### Band gaps across a set of crystals of space group C2/m that contain chlorine

Using GPAW with LDA, the band gaps were calculated for 10 crystals of space group C2/m that contain chlorine, and the results are gathered in the table. All calculations start from structures that had already been relaxed with rev-vdW-DF2. The mean atomic mass is included for reference. It follows from the formula and is not an outcome of the calculations.

| crystal | mean atomic mass (u) | band gap (eV) |
|---|---|---|
| GaAgBr2Cl2 | 68.05 | 0.96 |
| SiSeCl2 | 44.49 | 0.00 |
| FeCl2 | 42.25 | 0.00 |
| MoCl3 | 50.58 | 0.00 |
| ZnCl2 | 45.43 | 3.90 |
| MnCdCl4 | 51.52 | 1.52 |
| PdCl2 | 59.11 | 0.38 |
| CoCl2 | 43.28 | 0.00 |
| SnPbCl4 | 77.95 | 2.29 |
| GaInBr2Cl2 | 69.21 | 1.70 |

There is a general trend for the mean atomic mass to be higher where the band gap is larger. Still, there are departures from the trend, such as ZnCl2 and GaAgBr2Cl2. Here ZnCl2 has the larger band gap, at 3.90 eV against 0.96 eV, while its mean atomic mass is lower, at 45.43 u against 68.05 u.